Band gap, volume per atom and density of crystals of space group R3m that contain sulfur

For 13 crystals of space group R3m that contain sulfur, band gap, volume per atom and density were calculated with SCAN, using VASP.

\begin{tabular}{lrrr}
\hline
crystal & band gap (eV) & volume per atom (Å³) & density (g/cm³) \\
\hline
Mg2SeS & 3.42 & 24.2 & 2.741 \\
ZnAlPS & 2.55 & 19.9 & 3.244 \\
MgZnSeS & 2.50 & 22.5 & 3.701 \\
BaTiS3 & 0.49 & 22.7 & 4.114 \\
ZnAlSbS & 0.18 & 24.5 & 4.176 \\
GeS & 0.53 & 20.4 & 4.264 \\
GeSnSeS & 0.41 & 24.4 & 5.149 \\
Cd2SeS & 1.04 & 26.9 & 5.189 \\
CdPbS2 & 1.20 & 29.5 & 5.396 \\
Pb5Se4S & 0.83 & 36.5 & 6.298 \\
SnPbSeS & 0.45 & 27.3 & 6.645 \\
Hg2SeS & 0.00 & 27.4 & 7.761 \\
Hg5Se4S & 0.00 & 28.4 & 7.893 \\
\hline
\end{tabular}

The largest volume per atom belongs to Pb5Se4S (36.5 Å³), the smallest to ZnAlPS (19.9 Å³). Where the volume per atom is larger, the density is usually higher too. The trend fails for Mg2SeS against GeS. Volume per atom: 24.2 Å³ and 20.4 Å³. Density: 2.741 g/cm³ and 4.264 g/cm³. So Mg2SeS has the larger volume per atom, yet its density is lower. CdPbS2 and SnPbSeS likewise go against the tendency. The volume per atom of CdPbS2 is larger (29.5 Å³ against 27.3 Å³), and still its density is lower (5.396 g/cm³ against 6.645 g/cm³). Density follows from two numbers: mean atomic mass and volume per atom. Divide the first, in u, by the second, in Å³, and multiply by 1.6605 to obtain g/cm³. A similar volume per atom need not mean a similar density. Mg2SeS has 24.2 Å³ and 2.741 g/cm³, GeSnSeS has 24.4 Å³ and 5.149 g/cm³. The 3 crystals that contain lead have a mean volume per atom of 31.1 Å³, the others one of 24.1 Å³.